**Crystals of four elements: formation energy, effective electron mass and mean nearest-neighbour distance**

VASP calculations with PBE supplied the formation energy, effective electron mass and mean nearest-neighbour distance of the 8 crystals of four elements tabulated below.

| crystal | structure | formation energy (eV/atom) | electron mass (mₑ) | mean nearest-neighbour distance (Å) |
|---|---|---|---|---|
| Al3Ga2InSb6 | P1 | -0.14 | 0.032 | 2.7037 |
| CsInSO | Pmm2 | -1.05 | 0.291 | 2.4220 |
| Cu2HgSiS4 | I-4 | -0.37 | 0.136 | 2.2642 |
| Ba3Ti2SnO9 | Pmm2 | -2.79 | 1.052 | 2.1341 |
| ZnAl4CdO8 | F-43m | -2.52 | 0.315 | 1.9577 |
| GaInCu2O4 | Pmma | -1.21 | 0.443 | 1.9214 |
| Li2GaInO4 | C222_1 | -1.85 | 0.382 | 1.9209 |
| Na7LiB4O10 | P1 | -2.11 | 0.540 | 1.7077 |

The effective electron mass and the mean nearest-neighbour distance mostly move in opposite directions in this table. Against the trend, Ba3Ti2SnO9 combines a larger effective electron mass than Li2GaInO4 (1.052 mₑ versus 0.382 mₑ) with a larger mean nearest-neighbour distance (2.1341 Å versus 1.9209 Å).